### Worked example: maximum gap near the Fermi level and maximum atomic spin moment for point defects in crystals that contain magnesium

This exercise uses calculated data for 8 point defects in crystals that contain magnesium. The table gives maximum gap near the Fermi level and maximum atomic spin moment, obtained with mBJ in VASP. The geometries used here come from an earlier relaxation with PBE.

```
crystal  crystal structure                                                                defect  max. gap near the Fermi level (eV)  max. spin moment of an atom (μB)
MgO               P6_3/mmc                                          Mg vacancy, cell of 31 atoms                                4.37                             0.562
Mg3ZnO4              Pm-3m                                          Mg vacancy, cell of 31 atoms                                3.50                             0.187
MgC2                I4/mmm                                             B-doped, cell of 24 atoms                                2.01                             0.477
MgZnO2                R-3m  Cu-doped, −1.6% biaxial strain in the (0001) plane, cell of 28 atoms                                2.00                             0.726
MgTe              wurtzite                                            Ga-doped, cell of 36 atoms                                1.73                             0.255
MgNi2O4             I4_1/a                                            In-doped, cell of 28 atoms                                1.06                             1.308
KMgAs                 Pmmn     Bi-doped, −3% biaxial strain in the (100) plane, cell of 24 atoms                                0.93                             0.313
MgTlH3    cubic perovskite                                            Cd-doped, cell of 40 atoms                                0.58                             0.361
```

Does the maximum gap near the Fermi level follow the maximum atomic spin moment? For these crystals, no clear pattern emerges. Split the table into two groups. The 4 crystals that contain oxygen have a mean maximum atomic spin moment of 0.696 μB. The others have a mean of 0.351 μB.